## Computed density and volume per atom of crystals that contain indium

Below are density and volume per atom of 8 crystals that contain indium, calculated with PBEsol using CP2K. The mean atomic mass follows directly from each formula and is not a result of the calculations.

```
crystal            mean atomic mass (u)  density (g/cm³)  volume per atom (Å³)
LuInN2 (P4/mmm)                   79.45           10.110                  13.0
In4CoPd (P4/mmm)                 104.11            8.475                  20.4
In3Sb (Pmm2)                     116.55            7.249                  26.7
In3Ge (Fm-3m)                    104.27            7.095                  24.4
ZnIn2GeO6 (P-6m2)                 46.36            6.295                  12.2
GaInSbAs (Cm)                     95.31            5.440                  29.1
AlIn4Sb5 (R3m)                   109.51            5.284                  34.4
AlIn4As4P (Cm)                    81.69            5.030                  27.0
```

At the top of the range in density stands LuInN2 with 10.110 g/cm³. At the bottom stands AlIn4As4P with 5.030 g/cm³. Crystals with a larger volume per atom mostly have a lower density.

The trend does not hold for In4CoPd and ZnIn2GeO6. Although the volume per atom of In4CoPd is larger (20.4 Å³ versus 12.2 Å³), its density is higher (8.475 g/cm³ versus 6.295 g/cm³). The higher density of In4CoPd comes entirely from its heavier atoms. Their mean mass is 104.11 u, compared with 46.36 u for ZnIn2GeO6, and this outweighs the larger volume per atom of In4CoPd. In3Sb and AlIn4As4P have nearly the same volume per atom, 26.7 Å³ and 27.0 Å³, but clearly different densities, 7.249 g/cm³ and 5.030 g/cm³.